The table covers 8 crystals that contain oxygen. Each row gives the mean nearest-neighbour distance and band gap as calculated with LAK in VASP.

```json
[
  {"crystal": "CrReO6 (P4/mmm)", "mean nearest-neighbour distance (Å)": 1.85, "band gap (eV)": 0.0},
  {"crystal": "Ta2O5 (C2/c)", "mean nearest-neighbour distance (Å)": 1.89, "band gap (eV)": 3.8},
  {"crystal": "LiAlO2 (R-3m)", "mean nearest-neighbour distance (Å)": 1.96, "band gap (eV)": 7.8},
  {"crystal": "VWCO (R3m)", "mean nearest-neighbour distance (Å)": 2.11, "band gap (eV)": 0.0},
  {"crystal": "KYNb2O6 (I-42m)", "mean nearest-neighbour distance (Å)": 2.14, "band gap (eV)": 0.0},
  {"crystal": "AgBiO2 (R-3m)", "mean nearest-neighbour distance (Å)": 2.18, "band gap (eV)": 1.3},
  {"crystal": "LaYIn2O6 (P3m1)", "mean nearest-neighbour distance (Å)": 2.29, "band gap (eV)": 2.1},
  {"crystal": "Sc3GaO (Pm-3m)", "mean nearest-neighbour distance (Å)": 2.38, "band gap (eV)": 0.0}
]
```

Sorting by band gap does not put the mean nearest-neighbour distance in any recognizable order. Sc3GaO has the largest mean nearest-neighbour distance in the table at 2.38 Å, and CrReO6 the smallest mean nearest-neighbour distance at 1.85 Å.